## Computed defect formation energy and maximum gap near the Fermi level for point defects in crystals that contain phosphorus

Below, 17 point defects in crystals that contain phosphorus are listed together with their defect formation energy and maximum gap near the Fermi level. All values were computed in Quantum ESPRESSO 7.5 with PBEsol.

| crystal | crystal structure | defect | defect formation energy (eV) | max. gap near the Fermi level (eV) |
|---|---|---|---|---|
| Al2SbP | R3m | F interstitial, cell of 29 atoms | -3.3 | 0.502 |
| AlGaIn2P4 | R3m | Al-on-In antisite (site 2 of 2), cell of 32 atoms | -0.8 | 0.908 |
| AlGa4In3P8 | Pm | Ga-on-In antisite (site 1 of 3), cell of 32 atoms | -0.4 | 0.983 |
| Al2Ga4As3P3 | P3m1 | P-on-As antisite (site 3 of 3), cell of 36 atoms | -0.2 | 0.837 |
| AlGa4As4P | R3m | P-on-As antisite (site 4 of 4), cell of 30 atoms | -0.2 | 0.811 |
| AlGaAsP | Pmm2 | As-on-P antisite, cell of 32 atoms | 0.2 | 1.127 |
| Al3InP4 | I-42m | In-on-Al antisite (site 1 of 2), cell of 32 atoms | 0.8 | 1.540 |
| In4SbP3 | I-42m | H interstitial, cell of 33 atoms | 1.3 | 0.220 |
| B5P4N | Cm | B vacancy (site 3 of 5), cell of 29 atoms | 1.6 | 0.820 |
| Ga2AsP | R3m | Ga-on-P antisite, cell of 28 atoms | 2.3 | 0.706 |
| In4AsP3 | Amm2 | As vacancy, cell of 31 atoms | 2.4 | 0.418 |
| Al3Ga2P5 | Imm2 | P-on-Ga antisite, cell of 30 atoms | 2.5 | 0.843 |
| GaP | R-3m | P vacancy, +0.75% biaxial strain in the (0001) plane, cell of 27 atoms | 2.6 | 0.547 |
| Al2AsP | R3m | P-on-Al antisite (next to 3 As and 1 P), cell of 28 atoms | 2.7 | 1.045 |
| AlGa7P8 | P3m1 | Al-on-P antisite (site 1 of 8), cell of 48 atoms | 3.0 | 0.405 |
| Ga4As3P | P-43m | P vacancy, cell of 31 atoms | 3.5 | 0.496 |
| AlGa5P6 | Pm | Ga vacancy (site 5 of 5), cell of 23 atoms | 4.1 | 1.208 |

The maximum gap near the Fermi level shows no systematic dependence on the defect formation energy for these crystals.

Defect energies are for neutral defects, with atoms exchanged with the pure elements.